The data cover 14 crystals of space group Pnma that contain sulfur. Their band gap and formation energy were computed in VASP 6.6.1 at the PBEsol level.

| crystal | band gap (eV) | formation energy (eV/atom) |
|---|---|---|
| La2S2O | 1.98 | -2.735 |
| CaHfS3 | 0.48 | -1.816 |
| Ba2CdS3 | 2.12 | -1.678 |
| SnSO4 | 3.87 | -1.482 |
| K2S3 | 1.19 | -0.816 |
| CdBiS2Cl | 1.91 | -0.670 |
| TaAgS3 | 0.41 | -0.669 |
| WS2 | 0.00 | -0.354 |
| BiSbS3 | 1.02 | -0.346 |
| ZnSbS | 0.00 | -0.247 |
| AgSbS2 | 1.23 | -0.206 |
| CuAsS | 0.00 | -0.188 |
| AgAsS | 0.00 | -0.060 |
| AuAsS | 0.00 | 0.048 |

Split the table by whether the crystals contain arsenic. The 3 that do have a mean band gap of 0.00 eV. The others average 1.29 eV. The formation energy mostly falls as the band gap rises. Crystals with a larger band gap usually show a lower formation energy. CdBiS2Cl and CaHfS3 form an exception. The band gap of CdBiS2Cl is 1.91 eV, against 0.48 eV for CaHfS3. The formation energy of CdBiS2Cl is -0.670 eV/atom, which is higher than the -1.816 eV/atom of CaHfS3. Measured band gaps are usually larger than those calculated with PBEsol.